# Electron affinity, minimum direct gap and ionisation energy of sheets that contain sulfur

Below are the electron affinity, minimum direct gap and ionisation energy of 9 sheets that contain sulfur, all computed with r2SCAN using VASP. Before these calculations, the crystal structures had been relaxed with PBE+D3(BJ).

```
crystal                    form  electron affinity (eV)  minimum direct gap (eV)  ionisation energy (eV)
ZrS2               single layer                   5.296                    2.016                    6.71
InS                    3 layers                   4.592                    1.656                    6.24
HfS3               single layer                   4.777                    1.522                    6.20
ZrSnS4                 2 layers                   6.377                    1.268                    6.88
WS2       turned 180°, S over W                   3.955                    2.007                    5.45
HfS2                   3 layers                   5.198                    2.279                    6.64
WMoSe2S2           single layer                   3.858                    1.798                    5.66
BiSbS3             single layer                   5.054                    1.510                    6.09
MoS2      turned 180°, S over S                   4.198                    1.908                    5.85
```

The electron affinity ranges from 3.858 eV for WMoSe2S2 to 6.377 eV for ZrSnS4. On the whole, the electron affinity is larger where the ionisation energy is higher. InS goes against this: its ionisation energy is higher than that of BiSbS3 (6.24 eV against 6.09 eV), yet its electron affinity is smaller (4.592 eV against 5.054 eV).